Listed here are the electron affinity, minimum direct gap and ionisation energy of 6 films with (010) faces. All values were obtained from r2SCAN calculations run in VASP 6.6.1. Structural relaxation was done separately with LDA, and the relaxed structures were used as input.

```
crystal         crystal structure    film  electron affinity (eV)  minimum direct gap (eV)  ionisation energy (eV)
BiSeI(010)                   Pnma   8.4 Å                   4.091                     2.05                    6.09
AlGa4As5(010)                  Cm   4.0 Å                   3.640                     2.04                    5.53
V2O5(010)                    Pmmn  11.6 Å                   5.535                     1.51                    6.50
GaIn2AsP2(010)               Imm2  12.2 Å                   3.771                     1.42                    5.17
CdSb(010)                    Pbca   8.2 Å                   3.747                     1.16                    4.63
GeSnS2(010)                    Cm   7.7 Å                   3.802                     0.99                    4.75
```

Of all entries, BiSeI(010) has the largest minimum direct gap, at 2.05 eV, while GeSnS2(010) has the smallest minimum direct gap, at 0.99 eV. On the whole, ionisation energy increases along with minimum direct gap: where the minimum direct gap is larger, the ionisation energy is usually higher too. A counterexample is given by BiSeI(010) and V2O5(010). Although BiSeI(010) has the larger minimum direct gap (2.05 eV against 1.51 eV), a lower ionisation energy is obtained for it (6.09 eV against 6.50 eV).